### Table of volumes per atom for crystals of two elements

For 6 crystals of two elements, the table gives the volumes per atom as calculated with PET-OMat-S in UPET. Unlike the other columns, the mean atomic mass follows directly from the formula.

```
crystal  structure  mean atomic mass (u)  volume per atom (Å³)
YP       CsCl type                    60                 20.98
PdS         P4_2/m                    69                 17.68
WP       rock salt                   107                 15.43
PtRh        P4/mmm                   149                 14.79
Co2Ge         Pnma                    63                 11.59
SiB4          R-3m                    14                  9.03
```

The data show no clear connection between the mean atomic mass and the volume per atom.